Below are maximum gap near the Fermi level, defect formation energy and maximum atomic spin moment of 10 point defects in crystals that contain antimony. All values were calculated in VASP with r2SCAN.

```
crystal       crystal structure                                                    defect  max. gap near the Fermi level (eV)  defect formation energy (eV)  max. spin moment of an atom (μB)
Al4SbAs2P                   I-4                As vacancy (site 2 of 2), cell of 31 atoms                                0.43                          4.22                              0.04
KBa4Sb3O                 I4/mcm                         Ba interstitial, cell of 37 atoms                                0.79                          1.48                              0.07
BiSb3Te2Se4                   –  Bi-on-Se antisite (site 2 of 4), sheet, cell of 20 atoms                                0.68                          0.97                              0.17
KBi2SbO6                     R3                               K vacancy, cell of 39 atoms                                2.43                          3.52                              0.17
InBSbP                      R3m                               P vacancy, cell of 27 atoms                                0.31                          1.91                              0.30
Ba2BiSbCl2O4               Amm2         Bi-on-Ba antisite (site 2 of 2), cell of 30 atoms                                2.34                          6.28                              0.32
TaFeSb             half-Heusler                              Fe vacancy, cell of 23 atoms                                0.53                          3.02                              0.47
CsSbP2O8                    P-3                               P vacancy, cell of 35 atoms                                1.76                         12.01                              0.57
TaGa2SbO8                  Cmmm                              Ga vacancy, cell of 23 atoms                                1.30                         10.64                              0.71
BSbO4                       I-4                              Sb vacancy, cell of 23 atoms                                1.10                         10.82                              1.02
```

The defect formation energy is highest for the P vacancy in CsSbP2O8 (12.01 eV) and lowest for the Bi-on-Se antisite in BiSb3Te2Se4 (0.97 eV). Where the defect formation energy is higher, the maximum atomic spin moment is mostly larger as well. The As vacancy in Al4SbAs2P is an exception: its defect formation energy is higher than that of the P vacancy in InBSbP (4.22 eV against 1.91 eV), yet its maximum atomic spin moment is smaller (0.04 μB against 0.30 μB).